# Band gaps for a set of crystals of space group R32

This table contains 11 crystals of space group R32. Their band gaps were computed with LDA in SIESTA 5.4.2. The crystal structures had previously been relaxed with r2SCAN. The mean atomic mass listed in the table is obtained from the formula alone.

\begin{tabular}{lrr}
\hline
crystal & band gap (eV) & mean atomic mass (u) \\
\hline
MgZrAl2O6 & 3.740 & 26.55 \\
BaAl2B2O7 & 4.612 & 27.08 \\
ScGaO3 & 3.762 & 32.54 \\
MgHfAl2O6 & 3.807 & 35.28 \\
CaHfAl2O6 & 3.895 & 36.85 \\
SrHfAl2O6 & 3.737 & 41.61 \\
SrHfFe2O6 & 0.000 & 47.38 \\
BaHfFe2O6 & 0.000 & 52.35 \\
CdSnO3 & 0.430 & 55.82 \\
HfFe2PbO6 & 0.000 & 59.34 \\
TaNb5C6 & 0.000 & 59.80 \\
\hline
\end{tabular}

Along the series MgHfAl2O6 3.807 eV, CaHfAl2O6 3.895 eV, SrHfAl2O6 3.737 eV, where only one element changes down a group, the band gap rises at some steps and falls at others. In most cases, the mean atomic mass is lower where the band gap is larger. The tendency is not followed by CaHfAl2O6 and MgZrAl2O6. Although the band gap of CaHfAl2O6 is larger (3.895 eV against 3.740 eV), its mean atomic mass is higher than that of MgZrAl2O6 (36.85 u against 26.55 u). A similar exception is presented by CdSnO3 in comparison with SrHfFe2O6. Although a larger band gap is computed for CdSnO3 (0.430 eV, against 0.000 eV for SrHfFe2O6), a mean atomic mass of 55.82 u is obtained, which is higher than the value of 47.38 u for SrHfFe2O6. The mean band gap is 3.958 eV among the 5 crystals that contain aluminium and 0.699 eV among the others.